A table of mean nearest-neighbour distance and maximum atomic spin moment for films with (001) faces that contain boron

We calculated the mean nearest-neighbour distance and maximum atomic spin moment of 7 films with (001) faces that contain boron with PBE, using VASP 6.6.1, and collected the results in the table below.

```
crystal        crystal structure                    film  mean nearest-neighbour distance (Å)  max. spin moment of an atom (μB)
Ga2Fe5B3(001)                  –  7 Å, Ga at the surface                                2.051                             1.785
Al2Fe5B3(001)                  –  7 Å, Al at the surface                                2.044                             1.808
Fe5B3P2(001)                   –   7 Å, P at the surface                                2.027                             1.533
FeB(001)                    Cmcm                   8.8 Å                                1.942                             1.793
Cr3Fe2B5(001)                  –  7 Å, Fe at the surface                                1.937                             1.828
MnB(001)                    Pnma                   6.2 Å                                1.923                             2.498
Fe4B3(001)                  C2/c                   3.7 Å                                1.919                             2.310
```

- Ga2Fe5B3(001) has the largest mean nearest-neighbour distance in the table, at 2.051 Å. Fe4B3(001) has the smallest mean nearest-neighbour distance, at 1.919 Å.
- Where the maximum atomic spin moment is larger, the mean nearest-neighbour distance is usually smaller.
- Ga2Fe5B3(001) and Fe5B3P2(001) are an exception. Ga2Fe5B3(001) has a larger maximum atomic spin moment than Fe5B3P2(001) (1.785 μB and 1.533 μB), but a larger mean nearest-neighbour distance (2.051 Å and 2.027 Å).